### Calculated density of states near the Fermi level and change in volume per atom of point defects in crystals that contain silver

For 13 point defects in crystals that contain silver I computed the density of states near the Fermi level and change in volume per atom with PBE in VASP. The table gives the results.

| crystal | crystal structure | defect | DOS within 0.4 eV of the Fermi level (states/eV per atom) | change in volume (%) |
|---|---|---|---|---|
| Ag | C2/m | 12.5% Pt | 0.26 | −2.43 |
| In4CuAg | I422 | Pt-doped, cell of 24 atoms | 0.40 | −1.43 |
| LuAg | CsCl type | Ni-doped, cell of 32 atoms | 0.60 | −1.27 |
| Ni2AgSn | R-3m | 25% Cu, +1.6% biaxial strain in the (111) plane | 0.62 | −1.11 |
| AlAg | WC type | 8.33% Pd | 0.26 | −1.02 |
| InAg6Sn | P4/mmm | As-doped, cell of 32 atoms | 0.29 | −0.82 |
| Ta2Ag2Te3S3 | Amm2 | Zn-doped, cell of 30 atoms | 0.22 | −0.53 |
| ZnAg2 | I4/mmm | Li-doped, cell of 27 atoms | 0.26 | −0.20 |
| Al3Ag | P4/mmm | 4.17% Si, −1% biaxial strain in the (001) plane | 0.31 | 0.23 |
| AgSnSe2 | R-3m | Sb-doped, cell of 28 atoms | 0.27 | 0.27 |
| MgAg | P4/mmm | Cd-doped, +1.5% biaxial strain in the (001) plane, cell of 32 atoms | 0.32 | 0.52 |
| MgAg3 | Cmmm | In-doped, cell of 32 atoms | 0.28 | 0.57 |
| Al3CuAg2 | P3m1 | In-doped, cell of 24 atoms | 0.32 | 2.39 |

Knowing the density of states near the Fermi level of a crystal here says little about its change in volume per atom. Split by whether they contain aluminium, the crystals give mean changes in volume per atom of 0.53 % (the 3 that do) and −0.64 % (the rest).